**Calculated longitudinal speed of sound, transverse speed of sound, band gap and density for crystals of space group P-1**

Calculations with PBEsol in the unnamed code gave the longitudinal speed of sound, transverse speed of sound, band gap and density listed here. The table holds 11 crystals of space group P-1.

```
crystal     longitudinal speed of sound (km/s)  transverse speed of sound (km/s)  band gap (eV)  density (g/cm³)
RbAuIBr2                                   2.0                              0.96           0.21            5.440
KTlAs2F12                                  2.2                              1.20           4.71            4.253
CsKTl2O2                                   2.3                              1.27           1.26            6.599
RbKAs2F12                                  2.4                              1.35           5.34            3.433
ZrTa8Nb                                    4.1                              1.84           0.00           15.034
TiTa8NbMo2                                 4.5                              2.14           0.00           14.390
LuV4AgO12                                  3.9                              2.31           1.45            4.278
NbAsO4                                     4.4                              2.83           2.30            4.777
SrCaMg2O8                                  6.6                              3.21           3.02            3.678
ZrHfSi4                                    6.4                              3.94           0.00            6.574
TaNbW2Si8                                  7.1                              4.44           0.00            8.639
```

The density ranges from 3.433 g/cm³ for RbKAs2F12 to 15.034 g/cm³ for ZrTa8Nb. As a rule, a higher density comes with a smaller band gap. The rule is not strict. Compare KTlAs2F12 with SrCaMg2O8. KTlAs2F12 has the higher density: 4.253 g/cm³ against 3.678 g/cm³. Its band gap is larger, though: 4.71 eV against 3.02 eV. Consider the 3 crystals that contain tantalum. On average their density is 12.688 g/cm³. The remaining crystals average 4.879 g/cm³. Compare KTlAs2F12 and LuV4AgO12. The density is almost equal (4.253 g/cm³, 4.278 g/cm³). The band gap is not (4.71 eV, 1.45 eV).